Calculated density of states near the Fermi level and work function of films that contain silicon

For this exercise we take 7 films that contain silicon and tabulate their density of states near the Fermi level and work function, values that were calculated with RPBE using GPAW 26.7.0. Before these calculations, the structures were relaxed with PBEsol, a different method.

<table>
<tr><th>crystal</th><th>crystal structure</th><th>film</th><th>DOS within 0.2 eV of the Fermi level (states/eV per atom)</th><th>work function (eV)</th></tr>
<tr><td>WMoSi4(100)</td><td>C2/m</td><td>3.9 Å</td><td>1.1</td><td>4.35</td></tr>
<tr><td>TiVSi2(100)</td><td>Immm</td><td>3.4 Å</td><td>0.9</td><td>3.53</td></tr>
<tr><td>VSi2(0001)</td><td>P6_222</td><td>10.5 Å</td><td>0.9</td><td>4.01</td></tr>
<tr><td>CoSi2(111)</td><td>fluorite</td><td>9.2 Å</td><td>0.7</td><td>5.07</td></tr>
<tr><td>TiWSi4(010)</td><td>Amm2</td><td>10.0 Å</td><td>0.6</td><td>4.45</td></tr>
<tr><td>W2MoSi5Ge(100)</td><td>–</td><td>12 Å, Ge at the surface</td><td>0.4</td><td>4.46</td></tr>
<tr><td>RuSi(110)</td><td>CsCl type</td><td>10.3 Å</td><td>0.4</td><td>4.77</td></tr>
</table>

Broadly speaking, the crystals with a higher density of states near the Fermi level are those with a smaller work function, though the link is a tendency rather than a rule. CoSi2(111) and W2MoSi5Ge(100) go against this tendency. CoSi2(111) has the higher density of states near the Fermi level (0.7 states/eV per atom against 0.4 states/eV per atom), yet its work function is larger: 5.07 eV against 4.46 eV. Of all the crystals in the table, CoSi2(111) has the largest work function, 5.07 eV, and TiVSi2(100) the smallest, 3.53 eV.